**Calculated density of states near the Fermi level and transverse speed of sound of crystals of four elements**

We look at the density of states near the Fermi level and transverse speed of sound of 6 crystals of four elements. The numbers are calculated, not measured. The method is PBEsol, and the program is the unnamed code.

| crystal | DOS within 0.2 eV of the Fermi level (states/eV per atom) | transverse speed of sound (km/s) |
|---|---|---|
| ZrTa2SiC4 (P3m1) | 0.6 | 2.644 |
| Ca6PbBiN2 (Fm-3m) | 0.5 | 2.955 |
| TiNbRhMo (F-43m) | 0.5 | 3.235 |
| ZrHf2C2N (P-3m1) | 0.2 | 4.170 |
| Zr2HfTiN4 (I-4m2) | 0.4 | 4.401 |
| Zr2TiMoN4 (P3m1) | 0.7 | 4.413 |

The transverse speed of sound does not follow the density of states near the Fermi level in any clear way. Neither rises nor falls with the other.